## A table of films with (001) faces with their band gap and ionisation energy

Below are the band gap and ionisation energy of 13 films with (001) faces. We calculated them with PBE, using GPAW with local orbitals. The calculations used structures already relaxed with a different method, PBEsol.

```
crystal        crystal structure                     film  band gap (eV)  ionisation energy (eV)
Si5S2O8(001)                   –    9 Å, S at the surface          3.167                    6.75
Ta2SbN5(001)                   –  10 Å, Sb at the surface          0.565                    4.94
TeO2(001)               P4_32_12                   11.2 Å          3.034                    5.59
TiO2(001)               I4_1/amd                   11.9 Å          1.297                    6.16
Si5Se2O8(001)                  –   9 Å, Se at the surface          2.602                    6.13
ZnO(001)               rock salt                    8.5 Å          0.817                    5.16
Ta2VN5(001)                    –   10 Å, V at the surface          0.895                    5.50
Ta3N5(001)                     –  10 Å, Ta at the surface          1.081                    4.75
SiO2(001)                      –    9 Å, O at the surface          4.014                    7.80
Ta2NbN5(001)                   –  10 Å, Nb at the surface          1.098                    4.67
PbSe(001)              rock salt                    9.2 Å          0.734                    4.24
CaTiO3(001)                 Pnma                   10.7 Å          2.704                    6.16
Ge(001)                  diamond         12.8 Å, H-capped          1.001                    4.47
```

The highest ionisation energy belongs to SiO2(001), with 7.80 eV. The lowest ionisation energy belongs to PbSe(001), with 4.24 eV. Crystals with a larger band gap tend to have a higher ionisation energy as well. The rule is not strict.

Ta2NbN5(001) and ZnO(001) break the pattern. With 1.098 eV against 0.817 eV, Ta2NbN5(001) has the larger band gap. Its ionisation energy of 4.67 eV is lower than the 5.16 eV of ZnO(001). For the 3 crystals that contain silicon, the ionisation energy averages 6.89 eV. For all the others it averages 5.16 eV.